## Values of mean nearest-neighbour distance and surface energy calculated for films that contain nitrogen

For 11 films that contain nitrogen, the mean nearest-neighbour distance and surface energy were calculated with SevenNet-l3i5. The calculations were performed with SevenNet 0.13.0, and the results are collected in the table.

```
crystal         crystal structure    film  mean nearest-neighbour distance (Å)  surface energy (J/m²)
GaIn2As2N(100)               Imm2   5.9 Å                                2.188                   0.36
Sr2NF(001)                  Fd-3m  10.6 Å                                2.583                   0.41
Ga2PN(11-20)                 P3m1   5.3 Å                                2.006                   0.42
ZrWN2(11-20)                P-6m2   5.5 Å                                2.047                   0.63
YScInN3(110)                 I4mm   9.4 Å                                2.257                   0.73
WMoN2(100)                   Imm2   4.3 Å                                2.072                   1.64
Ti3MoN2(100)                 Imm2   6.2 Å                                2.030                   1.72
AlGa2N3(11-20)               P3m1   6.4 Å                                1.871                   1.84
TaNbCN(11-20)                 R3m   9.4 Å                                2.128                   2.20
ZrHfCN(11-20)                 R3m   9.7 Å                                2.189                   2.64
NbN(11-20)                WC type   7.3 Å                                2.152                   2.82
```

The mean nearest-neighbour distance ranges from 1.871 Å for AlGa2N3(11-20) to 2.583 Å for Sr2NF(001). When the crystals are compared by mean nearest-neighbour distance, no consistent trend in the surface energy is observed. For ZrWN2(11-20) and Ti3MoN2(100), nearly identical mean nearest-neighbour distances (2.047 Å vs 2.030 Å) are accompanied by distinctly different surface energies (0.63 J/m² vs 1.72 J/m²).